Computed gap between filled and empty levels and maximum atomic spin moment across point defects in crystals that contain sulfur

The table lists gap between filled and empty levels and maximum atomic spin moment for 9 point defects in crystals that contain sulfur, calculated with SCAN in VASP. A prior relaxation with PBEsol supplies the structures used here.

| crystal | crystal structure | defect | gap between filled and empty levels (eV) | max. spin moment of an atom (μB) |
|---|---|---|---|---|
| MgCdS2 | R3m | As-doped, cell of 28 atoms | 0.51 | 0.29 |
| SnPS3 | – | 25% Tl, sheet | 0.23 | 0.22 |
| Mg3TeSeS | P3m1 | Sb-doped, cell of 24 atoms | 0.02 | 0.26 |
| MnCr2S4 | spinel | S interstitial, cell of 29 atoms | 0.60 | 4.20 |
| Cr2S3 | R-3 | B interstitial, cell of 31 atoms | 0.05 | 2.93 |
| MoTeS | – | 14.3% P, sheet | 0.33 | 0.18 |
| AlGaIn2S6 | R3 | Cd-doped, cell of 30 atoms | 0.00 | 0.09 |
| Bi2SO2 | I4/mmm | N-doped, cell of 25 atoms | 0.00 | 0.14 |
| NbCu3Se2S2 | Cmm2 | Nb vacancy, cell of 31 atoms | 0.00 | 0.15 |

A larger gap between filled and empty levels mostly goes with a larger maximum atomic spin moment. Compare MoTeS with 14.3% P with Sb-doped Mg3TeSeS: the gap between filled and empty levels of MoTeS with 14.3% P is larger at 0.33 eV (against 0.02 eV), but its maximum atomic spin moment of 0.18 μB is smaller than the 0.26 μB of Sb-doped Mg3TeSeS.